## A look at defect formation energy and maximum gap near the Fermi level in point defects in crystals that contain zinc

Here are 13 point defects in crystals that contain zinc, with their defect formation energy and maximum gap near the Fermi level as calculated with PBE using VASP 6.6.1.

```
crystal     crystal structure                                                               defect  defect formation energy (eV)  max. gap near the Fermi level (eV)
ZnGeP2                  I-42d                                   Ge-on-P antisite, cell of 32 atoms                          1.24                               0.799
MgZn2O3                    Cm                    Zn-on-Mg antisite (site 2 of 2), cell of 36 atoms                          2.46                               1.317
Zn2TeSe                  P3m1                           Te vacancy (site 1 of 3), cell of 35 atoms                          2.73                               0.449
Zn4Cd4Te7S                 Cm                           Zn vacancy (site 2 of 4), cell of 31 atoms                          2.05                               0.921
ZnIn4CdO8               F-43m                                  Zn-on-In antisite, cell of 28 atoms                          2.24                               0.720
ZnS               zinc blende                                    Zn interstitial, cell of 33 atoms                          3.73                               1.503
Mg3Zn5O8                 Imm2                    Zn-on-Mg antisite (site 2 of 3), cell of 32 atoms                          2.47                               1.457
ZnTe                     Imm2  Te vacancy, −3% biaxial strain in the (110) plane, cell of 31 atoms                          2.63                               1.512
MgZn3O4                  Amm2                  O vacancy (next to 2 Mg and 2 Zn), cell of 31 atoms                          4.76                               1.650
Zn2SeS                   P3m1                           Se vacancy (site 2 of 3), cell of 35 atoms                          3.30                               1.363
Zn4TeSe3                P-43m                                  Zn-on-Se antisite, cell of 32 atoms                          3.13                               0.971
MgZnO2                     Cm                           Zn vacancy (site 2 of 3), cell of 35 atoms                          5.63                               2.066
ZnAl6SiN8                  Pm                            N vacancy (site 5 of 6), cell of 31 atoms                          5.77                               2.118
```

- As a rule, maximum gap near the Fermi level and defect formation energy rise together in this table.
- The tendency has exceptions, among them the Zn-on-Mg antisite in MgZn2O3 and the Te vacancy in Zn2TeSe. Although the maximum gap near the Fermi level of the Zn-on-Mg antisite in MgZn2O3 is larger, at 1.317 eV against 0.449 eV, its defect formation energy is lower: 2.46 eV against 2.73 eV.
- Among the 4 crystals that contain tellurium, the mean maximum gap near the Fermi level is 0.963 eV. For all the others it is 1.444 eV.

Each defect is neutral, and its energy assumes that atoms are exchanged with the pure elements.